### A table of effective electron mass and electronic permittivity for crystals that contain oxygen

Here we summarize EV93 calculations in VASP 6.6.1 of the effective electron mass and electronic permittivity for 8 crystals that contain oxygen. The structures used here come from an earlier relaxation with HSE06.

| crystal | electron mass (mₑ) | electronic relative permittivity |
|---|---|---|
| Si3SnO8 (P3m1) | 0.73 | 2.1 |
| SnSiO4 (P6_3mc) | 0.50 | 2.2 |
| SiSn3O8 (P3m1) | 0.39 | 2.3 |
| In2CdSiO6 (R-3) | 0.23 | 4.3 |
| Lu2CdSiO6 (R-3) | 0.41 | 4.1 |
| NbGaO4 (P2/c) | 1.12 | 5.2 |
| Ca2SiGeO6 (Fm-3m) | 0.30 | 3.9 |
| Y2CdSiO6 (R-3) | 0.50 | 4.2 |

The effective electron mass spans from 0.23 mₑ for In2CdSiO6 to 1.12 mₑ for NbGaO4. The effective electron mass and the electronic permittivity do not show any clear connection across these crystals.